Calculated formation energy, band gap and volume per atom, crystals that contain tin

The following table holds formation energy, band gap and volume per atom of 12 crystals that contain tin, as computed with MS0 in VASP 6.6.1.

| crystal | structure | formation energy (eV/atom) | band gap (eV) | volume per atom (Å³) |
|---|---|---|---|---|
| NaBeAgSnSe4 | I-4 | -0.58 | 0.59 | 25.270 |
| Na2ZnSnSe3S | Cm | -0.79 | 0.83 | 25.267 |
| Si5Sn2C | Cmm2 | 0.41 | 0.00 | 20.422 |
| Si5Sn2Pb | Cmm2 | 0.27 | 0.00 | 25.421 |
| InAu2Sn | P-6m2 | -0.33 | 0.00 | 21.729 |
| SiSnPb2Sb4 | I-4 | 0.19 | 0.00 | 27.381 |
| TiSnO4 | I-4m2 | -2.52 | 2.91 | 12.743 |
| SnS2 | I-42d | -0.36 | 2.48 | 29.565 |
| AuSn | NiAs type | -0.30 | 0.00 | 22.138 |
| Si5GeSn2 | Cmm2 | 0.15 | 0.63 | 23.674 |
| GeSnSeS | R3m | -0.23 | 0.37 | 23.887 |
| Na2MgSnSe3S | Cm | -0.99 | 1.60 | 28.799 |

The formation energy is highest for Si5Sn2C (0.41 eV/atom) and lowest for TiSnO4 (-2.52 eV/atom). We see a general tendency for a larger band gap to go with a lower formation energy. Not every pair follows the pattern. For Si5GeSn2 and InAu2Sn, the band gaps are 0.63 eV and 0.00 eV, so Si5GeSn2 has the larger band gap, yet the formation energies are 0.15 eV/atom and -0.33 eV/atom, and the formation energy of Si5GeSn2 is the higher one. Averaged over the 4 crystals that contain silicon, the formation energy is 0.26 eV/atom, against -0.76 eV/atom for the rest. These results do not settle whether all the crystals can be made. A few of them exist only on paper.